This table collects substitution energy and distance to the site's neighbours for 13 point defects in crystals that contain indium, each calculated with r2SCAN in VASP.

| crystal | crystal structure | defect | substitution energy (eV) | mean distance to neighbours (Å) |
|---|---|---|---|---|
| Sc3InN4 | Pmmm | C-doped, cell of 32 atoms | 3.63 | 2.3122 |
| AlIn2As3 | I-4m2 | Si-doped, cell of 30 atoms | 2.11 | 2.5120 |
| GaIn3As4 | R3m | Al-doped, cell of 32 atoms | -0.36 | 2.5266 |
| In3As2N | P3m1 | O-doped, cell of 24 atoms | -3.15 | 2.5369 |
| In3SbAs2 | P3m1 | Ge-doped, cell of 24 atoms | 0.76 | 2.6226 |
| In2Pt | antifluorite | Ga-doped, cell of 24 atoms | 0.19 | 2.6837 |
| GaIn4SbP4 | R3m | Se-doped, cell of 30 atoms | 0.29 | 2.7002 |
| Ga2InSb2As | P3m1 | Se-doped, cell of 24 atoms | -0.62 | 2.7081 |
| Al2In3P5 | R3m | Pb-doped, cell of 30 atoms | 2.00 | 2.7453 |
| InPt7 | Fm-3m | Ga-doped, cell of 64 atoms | -0.14 | 2.7714 |
| GaInTe2 | I4/mcm | Cd-doped, cell of 32 atoms | 0.20 | 2.8435 |
| Sr2InPd2 | C2/c | Hg-doped, cell of 30 atoms | 0.35 | 2.8613 |
| AlIn2Sb3 | I-4m2 | Pb-doped, cell of 30 atoms | 1.03 | 2.9975 |

C-doped Sc3InN4 and O-doped In3As2N mark the two ends of the range in substitution energy, with 3.63 eV and -3.15 eV. The distance to the site's neighbours and the substitution energy of these crystals vary independently, as far as the table shows. A mean substitution energy of 1.71 eV holds for the 3 crystals that contain aluminium, against 0.11 eV for the rest. Each defect is neutral, and atoms added or removed are exchanged with the pure elements.